Calculations with PET-MAD-S 1.6 in UPET gave the maximum zone-centre phonon frequency without LO shift and Debye temperature of 12 crystals that contain niobium. The table shows the results.

| crystal | structure | max. phonon at Γ, no LO shift (cm⁻¹) | elastic Debye temperature (K) |
|---|---|---|---|
| NbVMo2O8 | P2/m | 697.28 | 659.2 |
| TaNbN2 | C2 | 705.86 | 580.5 |
| HfNbVN3 | I4mm | 640.83 | 534.4 |
| TaNbCN | P4/mmm | 519.85 | 481.3 |
| NbVSi2 | Pmmm | 438.08 | 465.9 |
| TaNbAs2 | Pc | 277.88 | 384.6 |
| NbVN2 | P3m1 | 625.39 | 372.0 |
| TaNbRu6 | P4/mmm | 213.53 | 358.3 |
| TaNb2AlW4 | P4/mmm | 298.00 | 322.9 |
| HfNbW2Mo2 | Imm2 | 318.91 | 313.8 |
| NbRu2 | I4/mmm | 230.55 | 285.5 |
| TiTaNb2 | Heusler | 211.75 | 184.2 |

The Debye temperature tends to follow the maximum zone-centre phonon frequency without LO shift. When the maximum zone-centre phonon frequency without LO shift is higher, the Debye temperature is mostly higher. NbVN2 and NbVSi2 go against this trend. NbVN2 has the higher maximum zone-centre phonon frequency without LO shift of the two, 625.39 cm⁻¹ against 438.08 cm⁻¹. Yet its Debye temperature is lower: 372.0 K against 465.9 K. The 4 crystals that contain vanadium have a mean Debye temperature of 507.9 K. The others have a mean of 363.9 K.

Not all of these crystals may be possible to make. The calculations do not settle this, and some exist only on paper.